## Table of surface energy and mean nearest-neighbour distance for films with (100) faces that contain silicon

The table lists the surface energy and mean nearest-neighbour distance of 15 films with (100) faces that contain silicon. All values were calculated with PET-MAD-S 1.6 in UPET.

<table>
<tr><th>crystal</th><th>crystal structure</th><th>film</th><th>surface energy (J/m²)</th><th>mean nearest-neighbour distance (Å)</th></tr>
<tr><td>TiSi(100)</td><td>Pnma</td><td>9.7 Å</td><td>2.66</td><td>2.4528</td></tr>
<tr><td>HfSi(100)</td><td>Pnma</td><td>6.9 Å</td><td>2.76</td><td>2.5311</td></tr>
<tr><td>LaTiSi2(100)</td><td>Pmn2_1</td><td>3.7 Å</td><td>1.21</td><td>2.5555</td></tr>
<tr><td>PtIrSiGe(100)</td><td>Pmn2_1</td><td>3.6 Å</td><td>1.17</td><td>2.3693</td></tr>
<tr><td>TiIrSi2(100)</td><td>Pmn2_1</td><td>7.8 Å</td><td>1.56</td><td>2.4404</td></tr>
<tr><td>Si2SnC3(100)</td><td>Imm2</td><td>9.7 Å</td><td>2.42</td><td>1.8891</td></tr>
<tr><td>NbWSi2Ge2(100)</td><td>C2/m</td><td>12.2 Å</td><td>1.58</td><td>2.5851</td></tr>
<tr><td>HfTiSi2Ge2(100)</td><td>C2</td><td>6.6 Å</td><td>1.63</td><td>2.5920</td></tr>
<tr><td>TiPtSi2(100)</td><td>Pmn2_1</td><td>6.1 Å</td><td>1.33</td><td>2.4969</td></tr>
<tr><td>MgSiO3(100)</td><td>Pnma</td><td>9.9 Å</td><td>1.57</td><td>1.7836</td></tr>
<tr><td>Zr2SiGe(100)</td><td>Pmn2_1</td><td>11.5 Å</td><td>1.76</td><td>2.6077</td></tr>
<tr><td>NbSiAs(100)</td><td>P4/nmm</td><td>5.2 Å</td><td>2.10</td><td>2.5873</td></tr>
<tr><td>ZrSi(100)</td><td>Pnma</td><td>10.4 Å</td><td>2.55</td><td>2.5667</td></tr>
<tr><td>YNi2Si2(100)</td><td>I4/mmm</td><td>3.9 Å</td><td>1.84</td><td>2.3411</td></tr>
<tr><td>TiSi2(100)</td><td>Fddd</td><td>7.1 Å</td><td>2.17</td><td>2.4382</td></tr>
</table>

- Zr2SiGe(100) has the largest mean nearest-neighbour distance in the table, at 2.6077 Å. MgSiO3(100) has the smallest, at 1.7836 Å.
- Knowing the mean nearest-neighbour distance of a crystal in this table says little about its surface energy.
- PtIrSiGe(100) and YNi2Si2(100) have nearly the same mean nearest-neighbour distance, 2.3693 Å and 2.3411 Å. Their surface energy differs clearly, 1.17 J/m² against 1.84 J/m².